Results for crystals of space group R3c: volume per atom, maximum zone-centre phonon frequency without LO shift and minimum optical phonon frequency

This table covers 9 crystals of space group R3c. For each it gives volume per atom, maximum zone-centre phonon frequency without LO shift and minimum optical phonon frequency, as calculated with PET-OMat-S using UPET 0.3.1.

| crystal | volume per atom (Å³) | max. phonon at Γ, no LO shift (cm⁻¹) | min. optical phonon at Γ (cm⁻¹) |
|---|---|---|---|
| ScBiO3 | 14.1 | 627.96 | 78 |
| TiAlO3 | 9.8 | 642.43 | 204 |
| AlGaS3 | 18.1 | 369.36 | 100 |
| CrCoO3 | 9.4 | 625.64 | 240 |
| MnSnO3 | 12.3 | 627.87 | 140 |
| KHgBr3 | 34.5 | 144.78 | -55 |
| MnPtO3 | 11.5 | 551.80 | 139 |
| ScAlO3 | 10.0 | 681.30 | 228 |
| MgSnO3 | 11.6 | 641.16 | 176 |

- CrCoO3 has the highest minimum optical phonon frequency in the table, 240 cm⁻¹. KHgBr3 has the lowest minimum optical phonon frequency, -55 cm⁻¹.
- The minimum optical phonon frequency and the volume per atom tend to run opposite. A higher minimum optical phonon frequency usually comes with a smaller volume per atom.
- Not every pair fits. For AlGaS3 the minimum optical phonon frequency is 100 cm⁻¹, for ScBiO3 it is 78 cm⁻¹, so AlGaS3 has the higher minimum optical phonon frequency. Its volume per atom, 18.1 Å³, is still larger than that of ScBiO3, 14.1 Å³.

The phonon table gives imaginary frequencies with a minus sign. A structure with such a frequency is not stable in this form.